## Lattice parameter a, density and minimum optical phonon frequency of crystals with the half-Heusler structure that contain bismuth

For 6 crystals with the half-Heusler structure that contain bismuth, the lattice parameter a, density and minimum optical phonon frequency were calculated with PBEsol using the unnamed code, and the results are collected in the table below.

| crystal | a (Å) | density (g/cm³) | min. optical phonon at Γ (cm⁻¹) |
|---|---|---|---|
| LiMgBi | 6.4804 | 5.86 | 126.4 |
| LaNiBi | 6.6278 | 9.28 | 119.4 |
| MgHgBi | 6.9339 | 8.64 | 84.9 |
| CaCuBi | 6.5772 | 7.30 | 128.2 |
| HfRhBi | 6.3420 | 12.77 | 137.3 |
| MgCuBi | 6.3357 | 7.75 | 144.1 |

Taken as a whole, the table suggests that a lower minimum optical phonon frequency usually accompanies a larger lattice parameter a. CaCuBi and LiMgBi illustrate an exception: the lattice parameter a of CaCuBi (6.5772 Å) is larger than that of LiMgBi (6.4804 Å), but the minimum optical phonon frequency of CaCuBi (128.2 cm⁻¹) is higher than that of LiMgBi (126.4 cm⁻¹). The lattice parameter a ranges from 6.3357 Å for MgCuBi up to 6.9339 Å for MgHgBi.